**The band gap, density of states near the Fermi level and mean nearest-neighbour distance of films with (11-20) faces that contain lanthanum**

In this example, Quantum ESPRESSO and PBEsol were used to calculate the band gap, density of states near the Fermi level and mean nearest-neighbour distance for 11 films with (11-20) faces that contain lanthanum, and the results are collected in the table below.

```
crystal	crystal structure	film	band gap (eV)	DOS within 0.2 eV of the Fermi level (states/eV per atom)	mean nearest-neighbour distance (Å)
LaCuO3(11-20)	R-3c	5.5 Å	0.0	0.59	1.962
La2CuAgSi2(11-20)	P-6m2	8.5 Å	0.0	0.62	2.595
LaHg2(11-20)	P6/mmm	12.5 Å	0.0	0.85	3.033
LaCu2(11-20)	P6/mmm	6.4 Å	0.0	0.90	2.614
LaNi2Si(11-20)	R-3m	4.0 Å	0.0	0.95	2.406
LaRu3SiSb(11-20)	P-6m2	5.7 Å	0.0	1.12	2.553
NaSr2La3(11-20)	–	12 Å, Na at the surface	0.0	1.56	3.436
LaY(11-20)	WC type	7.2 Å	0.0	1.64	3.466
Sr2CaLa3(11-20)	–	12 Å, Ca at the surface	0.0	1.87	3.515
SrLa(11-20)	WC type	11.6 Å	0.0	1.90	3.517
BaSr2La3(11-20)	–	12 Å, Ba at the surface	0.0	2.07	3.588
```

One trend stands out: when the mean nearest-neighbour distance is larger, the density of states near the Fermi level is in most cases higher too. Exceptions do occur, such as LaHg2(11-20) compared with LaRu3SiSb(11-20). With 3.033 Å against 2.553 Å, LaHg2(11-20) has the larger mean nearest-neighbour distance, but its density of states near the Fermi level (0.85 states/eV per atom) is lower than that of LaRu3SiSb(11-20) (1.12 states/eV per atom). The largest mean nearest-neighbour distance belongs to BaSr2La3(11-20), at 3.588 Å. At the other end sits LaCuO3(11-20), whose mean nearest-neighbour distance of 1.962 Å is the smallest in the table.